The table lists the Poisson's ratio, bulk modulus and longitudinal speed of sound of 9 crystals of three elements, calculated with PBEsol in the unnamed code. We obtain the mean atomic mass from the formula, not from the calculations.

```
crystal   structure  mean atomic mass (u)  Poisson's ratio  bulk modulus (GPa)  longitudinal speed of sound (km/s)
MgScGe     P6_3/mmc                 47.30             0.23               75.01                               5.772
TaVAl6       P4/mmm                 49.22             0.18              132.94                               7.126
NbMoSi4      P4/mmm                 50.20             0.18              200.39                               8.295
Sc3CoCu2      P-3m1                 53.48             0.32              108.63                               5.464
Cu2GeSe3         Cm                 72.77             0.38               68.60                               4.020
HfNbN2     P6_3/mmc                 74.85             0.30              304.83                               6.597
In3SbP2       I-4m2                 88.03             0.30               56.52                               4.201
Ta2VMo3      P4/mmm                116.78             0.36              244.41                               5.276
HfTaSi         Fmmm                129.17             0.23              185.18                               5.230
```

In most pairs of crystals, the one with the higher Poisson's ratio has the lower longitudinal speed of sound. Sc3CoCu2 and HfTaSi go against this tendency: Sc3CoCu2 has the higher Poisson's ratio (0.32 against 0.23), yet its longitudinal speed of sound is higher (5.464 km/s against 5.230 km/s).